Crystals that contain ruthenium: computed Young's modulus and Poisson's ratio

We calculate the Young's modulus and Poisson's ratio of 13 crystals that contain ruthenium with PBEsol, using the unnamed code, and collect the results in the table below.

| crystal | structure | Young's modulus (GPa) | Poisson's ratio |
|---|---|---|---|
| FeCoRuGe | R-3m | 164.5 | 0.3782 |
| Cu3Ru | Cu3Au type | 148.6 | 0.3780 |
| FeCoRuGe | F-43m | 218.1 | 0.3409 |
| FeCoRuGe | P3m1 | 224.3 | 0.3327 |
| In2Ru | Fddd | 142.7 | 0.3218 |
| Al4Ni3Ru | Im-3m | 207.7 | 0.3133 |
| Ta2Al5Ru | P4/mmm | 203.5 | 0.2816 |
| CoNiRu2 | Pmmm | 388.6 | 0.2770 |
| Sr2TiRuO6 | Fm-3m | 257.6 | 0.2740 |
| Ti3Al3Co2IrRu3 | Imm2 | 328.9 | 0.2578 |
| K2NbRuO6 | Fm-3m | 293.4 | 0.2459 |
| Ru3OsSb8 | C2/m | 214.6 | 0.2326 |
| RhRu3 | Cu3Au type | 540.6 | 0.2289 |

Crystals with a higher Poisson's ratio mostly have a lower Young's modulus. A case that does not fit is the comparison of CoNiRu2 (Poisson's ratio 0.2770, Young's modulus 388.6 GPa) with Ru3OsSb8 (Poisson's ratio 0.2326, Young's modulus 214.6 GPa), where the higher Poisson's ratio is accompanied by a higher Young's modulus. FeCoRuGe (F-43m) and Ta2Al5Ru contradict the tendency too. The Poisson's ratio is 0.3409 for FeCoRuGe (F-43m) and 0.2816 for Ta2Al5Ru, so FeCoRuGe (F-43m) has the higher Poisson's ratio, yet the Young's modulus of FeCoRuGe (F-43m), at 218.1 GPa, is higher than the value of 203.5 GPa for Ta2Al5Ru. The mean Poisson's ratio is 0.3506 among the 3 crystals that contain germanium and 0.2811 among the others. Ru3OsSb8 and RhRu3 have nearly the same Poisson's ratio (0.2326 and 0.2289), but clearly different values of the Young's modulus (214.6 GPa and 540.6 GPa).